**Table of distance to the site's neighbours and change in volume per atom for point defects in crystals that contain sulfur**

Below are 15 point defects in crystals that contain sulfur. For each one, VASP 6.6.1 calculations at the PBEsol level give the distance to the site's neighbours and change in volume per atom shown.

```
crystal,crystal structure,defect,mean distance to neighbours (Å),change in volume (%)
Zn4TeSe2S,Pmm2,"As-doped, cell of 32 atoms",2.4070,-1.835
Cu2HgSnS4,I-42m,"Ge-doped, cell of 32 atoms",2.2800,-1.688
SnPb5Se3S3,Cm,"P-doped, cell of 24 atoms",2.8721,-1.123
Cd4Se3S,R3m,6.25% Au,2.5368,-0.808
Cu2ZnSnS4,I-4,"Nb-doped, cell of 32 atoms",2.3466,-0.800
CrCuS2,R3m,"14.3% Co, +3% biaxial strain in the (0001) plane",2.3711,-0.769
CdHgSeS,R3m,"Al-doped, −3% biaxial strain in the (0001) plane, cell of 28 atoms",2.3143,-0.601
HfZnCu2S4,I-4,"Co-doped, cell of 32 atoms",2.2429,-0.431
InAgS2,I-42d,"Zn-doped, cell of 32 atoms",2.3689,-0.108
CoS2,Pa-3,"Cl-doped, cell of 24 atoms",2.3939,0.752
Cd5Se2S3,R3m,6.67% In,2.5934,1.150
Cd8SeS7,Cmmm,"Br-doped, cell of 32 atoms",2.8691,1.722
Co3S4,Fd-3m,"Al-doped, cell of 28 atoms",2.3470,2.304
MgZn3S4,P3m1,25% As,2.4575,2.772
Hg4TeS3,P-4m2,12.5% Bi,2.7194,4.660
```

The change in volume per atom and the distance to the site's neighbours show no clear relation in this table.